Calculated work function and density of states near the Fermi level for 14 films that contain zirconium are tabulated here. Method: LDA, program: CP2K. These calculations use structures previously relaxed with PBEsol.

| crystal | crystal structure | film | work function (eV) | DOS within 0.2 eV of the Fermi level (states/eV per atom) |
|---|---|---|---|---|
| ZrN(001) | rock salt | 20.5 Å | 2.69 | 0.34 |
| ZrTi2N3(110) | I4/mmm | 4.4 Å | 2.84 | 0.49 |
| ZrTiN2(110) | P4/mmm | 6.6 Å | 2.89 | 0.43 |
| Zr2CN(110) | P4/mmm | 4.6 Å | 2.91 | 0.35 |
| Zr2TiN3(001) | Immm | 18.9 Å | 3.23 | 0.47 |
| ZrSi(100) | Pnma | 3.5 Å | 3.35 | 0.89 |
| Zr2InC(11-20) | P6_3/mmc | 8.3 Å | 3.39 | 0.81 |
| ZrTiS2(110) | P4mm | 9.8 Å | 3.65 | 0.75 |
| Zr2CS(11-20) | P6_3/mmc | 5.1 Å | 3.79 | 0.48 |
| ZrAg(100) | P4/nmm | 6.9 Å | 3.83 | 0.94 |
| Zr2Ga(101) | I4/mcm | 10.5 Å | 3.89 | 1.02 |
| ZrTiSi2(100) | Pmn2_1 | 9.2 Å | 3.93 | 0.54 |
| ZrAs(11-20) | P6_3/mmc | 5.7 Å | 4.29 | 0.52 |
| ZrVNi4(100) | C2/m | 7.8 Å | 4.94 | 0.97 |

The work function and the density of states near the Fermi level tend to rise together, with some exceptions. Not every pair follows this. For ZrAs(11-20) the work function is 4.29 eV, for ZrSi(100) it is 3.35 eV, yet the density of states near the Fermi level of ZrAs(11-20), at 0.52 states/eV per atom, is lower than the 0.89 states/eV per atom of ZrSi(100).